Calculated mean nearest-neighbour distance and net spin moment per atom for sheets that contain sulfur

The mean nearest-neighbour distance and net spin moment per atom in this table come from PBE calculations in CP2K and cover 7 sheets that contain sulfur.

| crystal | mean nearest-neighbour distance (Å) | net moment per atom (μB) |
|---|---|---|
| CrAsS4 | 2.248 | 0.5 |
| Cr2AsPS8 | 2.180 | 0.5 |
| CrPS4 | 2.115 | 0.5 |
| VSeS | 2.415 | 0.3 |
| VTeS | 2.487 | 0.3 |
| CoMoSe2S2 | 2.356 | 0.2 |
| VSnS4 | 2.435 | 0.1 |

I see a general tendency for a larger net spin moment per atom to go with a smaller mean nearest-neighbour distance. VTeS does not fit the trend. Compared with CoMoSe2S2, its net spin moment per atom is larger (0.3 μB against 0.2 μB), while its mean nearest-neighbour distance is larger (2.487 Å against 2.356 Å). Of all entries, VTeS has the largest mean nearest-neighbour distance, at 2.487 Å, and CrPS4 has the smallest, at 2.115 Å.